# Crystals of space group Cm: band gap, mean nearest-neighbour distance and density

In the table, 10 crystals of space group Cm are given with their band gap, mean nearest-neighbour distance and density, which were obtained from r2SCAN calculations in the unnamed plane-wave code.

```json
[
  {"crystal": "Zr4SiGe7", "band gap (eV)": 0.00, "mean nearest-neighbour distance (Å)": 2.6672, "density (g/cm³)": 6.906},
  {"crystal": "TaCu5RhMo", "band gap (eV)": 0.00, "mean nearest-neighbour distance (Å)": 2.5503, "density (g/cm³)": 10.983},
  {"crystal": "TaW3Si7Ge", "band gap (eV)": 0.00, "mean nearest-neighbour distance (Å)": 2.6174, "density (g/cm³)": 9.995},
  {"crystal": "HfMo2N3", "band gap (eV)": 0.00, "mean nearest-neighbour distance (Å)": 2.1772, "density (g/cm³)": 10.737},
  {"crystal": "Cd2Cu4Si2Te3Se5", "band gap (eV)": 0.00, "mean nearest-neighbour distance (Å)": 2.4403, "density (g/cm³)": 5.472},
  {"crystal": "Co3Rh2Ir", "band gap (eV)": 0.00, "mean nearest-neighbour distance (Å)": 2.5278, "density (g/cm³)": 12.574},
  {"crystal": "AlGa3Sb2As2", "band gap (eV)": 0.58, "mean nearest-neighbour distance (Å)": 2.5105, "density (g/cm³)": 5.064},
  {"crystal": "Cu2HgSiSeS3", "band gap (eV)": 0.59, "mean nearest-neighbour distance (Å)": 2.2556, "density (g/cm³)": 5.512},
  {"crystal": "Al2InSb3", "band gap (eV)": 1.17, "mean nearest-neighbour distance (Å)": 2.6941, "density (g/cm³)": 4.730},
  {"crystal": "YAlGaN3", "band gap (eV)": 2.69, "mean nearest-neighbour distance (Å)": 1.9644, "density (g/cm³)": 4.922}
]
```

Crystals with a larger band gap tend to have a lower density. This does not hold for every pair. Cu2HgSiSeS3 has a larger band gap than Cd2Cu4Si2Te3Se5 (0.59 eV against 0.00 eV), but a higher density (5.512 g/cm³ against 5.472 g/cm³).